For 10 crystals that contain silver, the density and mean nearest-neighbour distance were calculated with MACE-MPA-0 using MACE and are given below.

| crystal | density (g/cm³) | mean nearest-neighbour distance (Å) |
|---|---|---|
| Ag3Pt (P2/m) | 12.39 | 2.8223 |
| ZrZnAgC2 (I-4m2) | 4.98 | 2.1311 |
| AgRu (Cmmm) | 10.90 | 2.7042 |
| AgMo2BiO8 (I-4) | 6.27 | 1.9307 |
| Ag2BiO3 (Pnn2) | 8.23 | 2.1749 |
| Co2CuAg (Cm) | 9.17 | 2.4959 |
| Cu2Ag2SO (Cmm2) | 5.58 | 1.9911 |
| InCu2Ag (P4/mmm) | 9.15 | 2.7614 |
| Ba2LaAg5O6 (C2/m) | 7.07 | 2.3645 |
| SrAg2As2 (I4/mmm) | 6.62 | 2.8125 |

Ag3Pt shows the highest density in the table, 12.39 g/cm³, while ZrZnAgC2 shows the lowest, 4.98 g/cm³. The mean nearest-neighbour distance and the density tend to rise together: a larger mean nearest-neighbour distance usually comes with a higher density. SrAg2As2 and Co2CuAg run against this tendency. The mean nearest-neighbour distance is 2.8125 Å for SrAg2As2 and 2.4959 Å for Co2CuAg, but the density of SrAg2As2, 6.62 g/cm³, is lower than that of Co2CuAg, 9.17 g/cm³. AgMo2BiO8 and ZrZnAgC2 form another exception. Although ZrZnAgC2 has the larger mean nearest-neighbour distance of the two, at 2.1311 Å compared with 1.9307 Å, its density of 4.98 g/cm³ is lower than the 6.27 g/cm³ of AgMo2BiO8. For Ag3Pt and SrAg2As2, the mean nearest-neighbour distance is 2.8223 Å and 2.8125 Å, nearly the same, whereas the density is 12.39 g/cm³ and 6.62 g/cm³. The calculations leave open whether all of these crystals can be made. Some of them have only been proposed on paper.